## Lattice parameter c and band gap of crystals of space group P2_1/c that contain sulfur

We start from a table of 6 crystals of space group P2_1/c that contain sulfur. The columns give the lattice parameter c and band gap, which were obtained from r2SCAN calculations run in GPAW.

| crystal | c (Å) | band gap (eV) |
|---|---|---|
| LuScAl2S6 | 6.62 | 1.228 |
| ZrS2 | 6.38 | 1.014 |
| BaPbS2 | 6.33 | 1.951 |
| BaSnS2 | 6.32 | 1.994 |
| TaRuS4 | 5.87 | 0.000 |
| TlBS3 | 5.79 | 1.917 |

The lattice parameter c ranges from 5.79 Å for TlBS3 up to 6.62 Å for LuScAl2S6. Comparing lattice parameter c with band gap, we find no clear relation between the two in this table.